Table of formation energies for crystals of two elements

r2SCAN+D4 calculations in the unnamed code gave the formation energies listed here for 12 crystals of two elements. The mean atomic mass is not a calculated result but follows from the formula.

```
crystal           formation energy (eV/atom)  mean atomic mass (u)
CaO (CsCl type)                        −2.78                    28
V2O5 (Pmmn)                            −2.50                    26
V2O5 (P2_1/m)                          −2.49                    26
SrO2 (Pnma)                            −2.12                    40
RhAl (CsCl type)                       −1.18                    65
Sr2Sb (I4/mmm)                         −1.04                    99
ZrSi2 (Cmcm)                           −0.69                    49
AuAl2 (fluorite)                       −0.47                    84
CsH (Pm-3m)                            −0.31                    67
Ni3Ge (Pm-3m)                          −0.26                    62
InSb (Cmcm)                            −0.07                   118
W5Ge3 (I4/mcm)                          0.21                   142
```

In most cases, a crystal with a higher formation energy also has a higher mean atomic mass. One exception is Ni3Ge compared with Sr2Sb: a higher formation energy (−0.26 eV/atom against −1.04 eV/atom), but a lower mean atomic mass (62 u against 99 u). Of all entries, W5Ge3 has the highest formation energy (0.21 eV/atom) and CaO the lowest formation energy (−2.78 eV/atom). Crystals that contain oxygen (4 in the table) average −2.47 eV/atom in formation energy, the rest −0.48 eV/atom.